## Computed Young's modulus, elastic constant C44, density and volume per atom of crystals that contain aluminium

The table holds calculated Young's modulus, elastic constant C44, density and volume per atom. It covers 19 crystals that contain aluminium. The method is PBEsol, and the program is the unnamed code.

```
crystal,structure,Young's modulus (GPa),C44 (GPa),density (g/cm³),volume per atom (Å³)
AlAgHg2Te4,I-42m,42.05,22,6.8,32.102
AlGaBiAs,P3m1,65.17,22,5.8,27.073
AlGaBiP,P3m1,66.89,22,5.5,25.437
Al6GaBAs8,P3m1,100.25,33,4.0,21.691
Al2AsP,R3m,108.17,37,3.1,21.614
Al3AsP2,P-4m2,110.97,56,2.8,21.221
Al5AsP3N,R3m,97.72,37,2.8,18.759
HfZn3Al3,R-3m,135.37,41,6.1,17.645
Zr3Al3Cu2Pd,P-62m,186.92,99,6.5,16.578
Ta2Al5Ru,P4/mmm,203.47,92,8.1,15.412
ZrTaAlC,P-6m2,270.03,122,8.4,15.363
Al2PN,P3m1,142.79,49,2.7,14.941
AlCu2Ag,P-3m1,120.34,47,7.9,13.718
NbAl3Ni2,P4/mmm,216.69,125,6.1,13.231
AlCo2Ag,P4/mmm,180.33,121,8.4,12.561
Al3CoNiPt,P4mm,199.33,116,8.8,12.428
YAlInN3,P3m1,242.15,91,6.4,11.737
Zr2HfAlN4,I-4m2,425.57,147,8.3,11.052
LaYAl2O6,P4/mmm,345.66,153,6.1,10.331
```

The Young's modulus ranges from 42.05 GPa for AlAgHg2Te4 to 425.57 GPa for Zr2HfAlN4. Where the elastic constant C44 is higher, the Young's modulus is usually higher too. AlCo2Ag and YAlInN3 are one exception to this. The elastic constant C44 of AlCo2Ag is higher (121 GPa against 91 GPa). Its Young's modulus is lower (180.33 GPa against 242.15 GPa). For the 3 crystals that contain zirconium, the Young's modulus averages 294.17 GPa. For all others it averages 148.58 GPa.